Films with (111) faces: work function and density of states near the Fermi level

This brief covers 12 films with (111) faces. Their work function and density of states near the Fermi level were calculated with PBE, run in VASP 6.6.1. The geometries used were relaxed with PBEsol in advance.

```
crystal,crystal structure,film,work function (eV),DOS within 0.2 eV of the Fermi level (states/eV per atom)
Ta(111),bcc,10.4 Å,3.87,1.09
Mo(111),–,"10 Å, Mo at the surface",3.99,0.74
Al3Cu(111),Cu3Au type,9.0 Å,4.03,0.38
Mn3Ge(111),Cu3Au type,8.3 Å,4.50,1.19
NiSi2(111),fluorite,9.3 Å,4.50,0.35
NiMo3(111),Cu3Au type,4.4 Å,4.52,1.10
W(111),Pm-3n,4.0 Å,4.54,1.48
Fe3Ge(111),–,"8 Å, Fe at the surface",4.66,0.67
Fe3Ni3Ge2(111),–,"8 Å, Ni at the surface",4.72,1.07
MnNi3(111),–,"8 Å, Ni at the surface",4.80,1.13
FeNi3(111),Cu3Au type,8.1 Å,5.05,0.83
ZnPt3(111),Cu3Au type,11.2 Å,5.16,0.88
```

In this table the density of states near the Fermi level and the work function show no clear relation. The highest density of states near the Fermi level belongs to W(111) and the lowest density of states near the Fermi level to NiSi2(111). Compare Ta(111) and Fe3Ni3Ge2(111): close in density of states near the Fermi level (1.09 states/eV per atom, 1.07 states/eV per atom), they are well apart in work function (3.87 eV, 4.72 eV).